## Table of crystals that contain magnesium with their computed elastic constant C33, longitudinal speed of sound and elastic constant C11

For 11 crystals that contain magnesium we calculated the elastic constant C33, longitudinal speed of sound and elastic constant C11 with PBEsol in the unnamed code, and the table collects the results.

| crystal | structure | C33 (GPa) | longitudinal speed of sound (km/s) | C11 (GPa) |
|---|---|---|---|---|
| MgGeBi2 | I-42d | 43 | 2.872 | 48.55 |
| MgBePb2As4 | I-4 | 80 | 3.716 | 68.81 |
| MgZn5Te5S | P3m1 | 99 | 3.828 | 77.38 |
| Mg2SiGeSe6 | R3 | 98 | 4.557 | 111.48 |
| Mg2Zn3SeS4 | R3m | 114 | 5.278 | 102.56 |
| MgCdO2 | P-4m2 | 133 | 5.444 | 165.63 |
| MgCuP | P6_3/mmc | 100 | 5.541 | 198.93 |
| MgHf2ZnO6 | R3 | 226 | 5.559 | 296.06 |
| Mg2ZnCdO4 | P-4m2 | 138 | 5.951 | 187.92 |
| Mg2SiSnO6 | R3 | 257 | 7.785 | 349.37 |
| MgTiO3 | R3c | 265 | 8.483 | 318.39 |

Roughly speaking, the crystals that have the higher longitudinal speed of sound are also the ones with the higher elastic constant C33, though there are exceptions. Mg2SiGeSe6 and MgZn5Te5S go against the trend. Mg2SiGeSe6 has the higher longitudinal speed of sound of the two (4.557 km/s versus 3.828 km/s), but its elastic constant C33 of 98 GPa is lower than the 99 GPa we get for MgZn5Te5S. For MgCuP and MgHf2ZnO6 the longitudinal speed of sound is almost equal, 5.541 km/s versus 5.559 km/s. The elastic constant C33 is not: 100 GPa versus 226 GPa. If we split the table, the 5 crystals that contain oxygen average 6.644 km/s in longitudinal speed of sound, and the others average 4.299 km/s. The longitudinal speed of sound spans from 2.872 km/s for MgGeBi2 up to 8.483 km/s for MgTiO3.